For 8 crystals of space group P1 that contain carbon, we calculated formation energy and band gap with PBE in GPAW. The results are in the table. Unlike the other columns, the mean atomic mass follows directly from the formula.

| crystal | mean atomic mass (u) | formation energy (eV/atom) | band gap (eV) |
|---|---|---|---|
| Si2GeSn3C4 | 53 | 0.484 | 0.60 |
| Si3GeSn2C4 | 44 | 0.360 | 0.81 |
| Al5Ga7C3 | 44 | 0.302 | 0.00 |
| SiGe3C2S2O2 | 37 | -0.326 | 1.78 |
| Si16Ge3C | 34 | 0.073 | 0.35 |
| Si10GeSnC8 | 28 | 0.237 | 0.00 |
| Si16GeC3 | 28 | 0.148 | 0.00 |
| Si3GeC2S2O2 | 28 | -0.633 | 2.29 |

In most cases, the crystal with the higher mean atomic mass also has the higher formation energy. The trend fails for SiGe3C2S2O2 and Si10GeSnC8. SiGe3C2S2O2 has the higher mean atomic mass of the two, 37 u against 28 u. Still, its formation energy is lower, at -0.326 eV/atom against 0.237 eV/atom. Of the crystals, 3 contain tin. Their mean formation energy is 0.360 eV/atom, against -0.087 eV/atom for the others. The highest formation energy is found for Si2GeSn3C4 (0.484 eV/atom), the lowest formation energy for Si3GeC2S2O2 (-0.633 eV/atom).